### Results for crystals that contain aluminium: calculated volume per atom, Fermi velocity and density

Calculations with LDA in Quantum ESPRESSO provided the volume per atom, Fermi velocity and density of 9 crystals that contain aluminium, which are presented in the following table. The mean atomic mass requires no calculation of the kind reported here, since it is fixed by the chemical formula.

| crystal | structure | volume per atom (Å³) | mean Fermi velocity (×10⁵ m/s) | density (g/cm³) | mean atomic mass (u) |
|---|---|---|---|---|---|
| BeAl | WC type | 12.278 | 11.28 | 2.43 | 18 |
| YAl3 | Cu3Au type | 18.290 | 7.99 | 3.86 | 42 |
| ZrAl2 | P6/mmm | 17.229 | 6.46 | 4.66 | 48 |
| AlSbN2 | R-3m | 11.377 | 5.36 | 6.45 | 44 |
| MnAlFe2 | Heusler | 10.633 | 1.11 | 7.56 | 48 |
| AlRu | WC type | 13.429 | 6.22 | 7.92 | 64 |
| AlNi3 | Fm-3m | 10.612 | 3.26 | 7.94 | 51 |
| AlRuMo2 | Heusler | 14.356 | 3.52 | 9.25 | 80 |
| TaAlCo2 | P4/mmm | 12.101 | 3.79 | 11.18 | 81 |

The density ranges from 2.43 g/cm³ for BeAl to 11.18 g/cm³ for TaAlCo2. The data suggest a general tendency: where the density is higher, the mean atomic mass is usually higher too. One departure from the trend concerns AlSbN2 and ZrAl2. With 6.45 g/cm³ against 4.66 g/cm³, AlSbN2 has the higher density, but its mean atomic mass (44 u) is lower than that of ZrAl2 (48 u). Since the volume per atom of ZrAl2, 17.229 Å³, exceeds that of AlSbN2, 11.377 Å³, the density of ZrAl2 is lower despite its heavier atoms.

It is known that LDA slightly underestimates volumes and, accordingly, overestimates densities.